# Table of maximum atomic spin moment and maximum gap near the Fermi level for point defects in crystals that contain oxygen

Calculations with PBE in CP2K 2026.2 give the maximum atomic spin moment and maximum gap near the Fermi level of 9 point defects in crystals that contain oxygen. The table collects the results. Before these calculations, all structures were relaxed with PBEsol.

| crystal | crystal structure | defect | max. spin moment of an atom (μB) | max. gap near the Fermi level (eV) |
|---|---|---|---|---|
| ScAl2GaO6 | R3 | Sn-doped, cell of 40 atoms | 0.7 | 2.9 |
| Zr2HfTiO8 | P-42m | Y-doped, cell of 24 atoms | 0.1 | 3.4 |
| LiTaO3 | R3c | Ru-doped, cell of 40 atoms | 2.0 | 1.1 |
| NaScO2 | R-3m | Zn-doped, +4.5% biaxial strain in the (0001) plane, cell of 28 atoms | 0.7 | 2.4 |
| Cd3TeO6 | P2_1/c | 8.33% N | 0.9 | 0.6 |
| NaAl3H6Se2O14 | R-3m | H vacancy, cell of 25 atoms | 0.8 | 2.5 |
| ZrHfSi2O8 | I-4m2 | B-doped, cell of 36 atoms | 0.2 | 4.4 |
| AlGaO3 | R-3 | Hg-doped, cell of 40 atoms | 0.1 | 2.8 |
| MgTa2O6 | P4_2/mnm | Ir-doped, cell of 36 atoms | 1.1 | 1.5 |

Crystals with a larger maximum atomic spin moment tend to have a smaller maximum gap near the Fermi level. The rule is not strict. B-doped ZrHfSi2O8 is an exception. Its maximum atomic spin moment is larger than that of Hg-doped AlGaO3 (0.2 μB against 0.1 μB). Yet its maximum gap near the Fermi level, 4.4 eV, is larger than that of Hg-doped AlGaO3, 2.8 eV.